**Table of maximum shift of a host atom, density of states near the Fermi level, defect formation energy and outward shift of the neighbours for point defects in crystals that contain arsenic**

The following table contains calculated maximum shift of a host atom, density of states near the Fermi level, defect formation energy and outward shift of the neighbours for 10 point defects in crystals that contain arsenic. The calculations were done with PBE in VASP 6.6.1.

| crystal | crystal structure | defect | max. shift of a host atom (Å) | DOS within 0.4 eV of the Fermi level (states/eV per atom) | defect formation energy (eV) | mean outward shift of neighbours (Å) |
|---|---|---|---|---|---|---|
| SrNi2As2 | I4/mmm | As vacancy, +1.2% biaxial strain in the (001) plane, cell of 24 atoms | 0.57 | 0.581 | 1.736 | 0.6 |
| ScAs | rock salt | As vacancy, cell of 31 atoms | 0.06 | 0.263 | 0.215 | 0.1 |
| Fe2As | P4/nmm | As-on-Fe antisite (9-fold site), cell of 24 atoms | 0.17 | 0.954 | 0.945 | 0.1 |
| TaWAs4 | Cm | As vacancy (next to 3 As, 2 Ta and 3 W), cell of 35 atoms | 0.17 | 0.367 | 1.912 | 0.0 |
| GaAl3As4 | P2/m | Al vacancy (site 1 of 3), cell of 31 atoms | 0.18 | 0.432 | 1.527 | 0.0 |
| InPd5As | P4/mmm | In vacancy, cell of 27 atoms | 0.05 | 0.337 | 3.138 | 0.0 |
| WMoAsP3 | Cm | W vacancy, cell of 35 atoms | 0.25 | 0.345 | 1.877 | 0.0 |
| InBSbAs | P3m1 | As-on-Sb antisite, cell of 36 atoms | 0.13 | 0.103 | 0.191 | -0.1 |
| AlGaAsN | R3m | As vacancy, cell of 27 atoms | 0.48 | 0.127 | -0.522 | -0.2 |
| In2AsN | R3m | In-on-As antisite, cell of 28 atoms | 0.88 | 0.172 | 0.521 | -0.3 |

Of the crystals in the table, the As-on-Fe antisite in Fe2As has the highest density of states near the Fermi level (0.954 states/eV per atom) and the As-on-Sb antisite in InBSbAs the lowest (0.103 states/eV per atom). Crystals with a larger outward shift of the neighbours tend to have a higher density of states near the Fermi level as well, although the trend is not without exceptions. This does not hold for the As vacancy in ScAs and the As vacancy in TaWAs4. Although the outward shift of the neighbours of the As vacancy in ScAs is larger (0.1 Å compared with 0.0 Å), its density of states near the Fermi level of 0.263 states/eV per atom is lower than the 0.367 states/eV per atom of the As vacancy in TaWAs4. Of the crystals in the table, 3 contain indium. Their mean density of states near the Fermi level is 0.204 states/eV per atom, while that of the others is 0.438 states/eV per atom. Each defect is neutral. Atoms added or removed are exchanged with the pure elements, and the energies are given on that basis.